I ran PET-OMat-S calculations in UPET for 11 films with (100) faces that contain tungsten. The table gives their surface energy and mean nearest-neighbour distance.

```
crystal	crystal structure	film	surface energy (J/m²)	mean nearest-neighbour distance (Å)
TaW(100)	Cmmm	9.6 Å	3.3	2.72
TiW4(100)	C2/m	6.5 Å	3.4	2.61
TiNi4W(100)	C2/m	15.7 Å	2.4	2.53
WMoSi4(100)	Cmmm	4.5 Å	2.0	2.52
RuWN(100)	P4/nmm	4.2 Å	2.1	2.00
WAs2(100)	C2/m	12.0 Å	1.1	2.57
Ni4WMo(100)	C2/m	15.2 Å	2.5	2.54
HfWO4(100)	P4/nmm	3.5 Å	1.1	2.01
ZrWTe8(100)	P422	6.6 Å	0.1	2.86
TiW2(100)	C2/m	7.8 Å	2.8	2.63
Ta2W2CN3(100)	Imm2	5.8 Å	2.5	2.10
```

For surface energy, TiW4(100) is at the top with 3.4 J/m². ZrWTe8(100) is at the bottom with 0.1 J/m². I see no clear relation between mean nearest-neighbour distance and surface energy in this table. For the 3 crystals that contain titanium, I get a mean surface energy of 2.9 J/m². The remaining ones give 1.8 J/m².